We report calculated bulk modulus, Young's modulus, density and minimum direct gap for 16 crystals that contain silver. Calculations used r2SCAN in VASP.

\begin{tabular}{lrrrr}
\hline
crystal & bulk modulus (GPa) & Young's modulus (GPa) & density (g/cm³) & minimum direct gap (eV) \\
\hline
Cs2AgSbBr6 (Fm-3m) & 25.5 & 26.91 & 4.57 & 2.2 \\
AgBr (rock salt) & 46.0 & 27.99 & 6.45 & 3.2 \\
NbAg3S4 (P-43m) & 25.0 & 30.47 & 4.10 & 2.2 \\
AgI (rock salt) & 39.2 & 32.49 & 6.79 & 3.0 \\
ScGaAg2S4 (I-42m) & 65.5 & 35.74 & 4.18 & 1.7 \\
InTlAg2S4 (I-4) & 56.5 & 38.45 & 5.48 & 0.2 \\
In3AgP2Te2 (P-4m2) & 53.0 & 55.53 & 5.40 & 0.3 \\
AlAgS2 (I-42d) & 71.0 & 56.13 & 3.90 & 2.5 \\
AlGaAg2S4 (I-42m) & 70.5 & 59.67 & 4.30 & 1.5 \\
AgNbO3 (C2/m) & 67.1 & 61.55 & 5.81 & 2.1 \\
Na3AgO (Pm-3m) & 38.7 & 61.56 & 3.33 & 0.9 \\
Ga2CuAgSe4 (I-4) & 63.9 & 63.76 & 5.58 & 0.6 \\
AlAgS2 (P3m1) & 85.3 & 91.39 & 4.52 & 2.4 \\
Sc2CuAgO4 (P-6m2) & 142.2 & 116.29 & 5.06 & 2.6 \\
Ga2CuAgO4 (P-6m2) & 169.3 & 154.99 & 6.77 & 1.5 \\
Al2CuAgO4 (P-6m2) & 182.0 & 190.56 & 5.75 & 2.3 \\
\hline
\end{tabular}

Al2CuAgO4 has the highest Young's modulus in the table (190.56 GPa), and Cs2AgSbBr6 has the lowest Young's modulus (26.91 GPa). A higher Young's modulus is mostly accompanied by a higher bulk modulus. Compared with ScGaAg2S4, Na3AgO has a higher Young's modulus (61.56 GPa against 35.74 GPa), while its bulk modulus is lower (38.7 GPa against 65.5 GPa). Crystals that contain copper (4 in total) show a mean Young's modulus of 131.40 GPa, compared with 48.16 GPa for the others.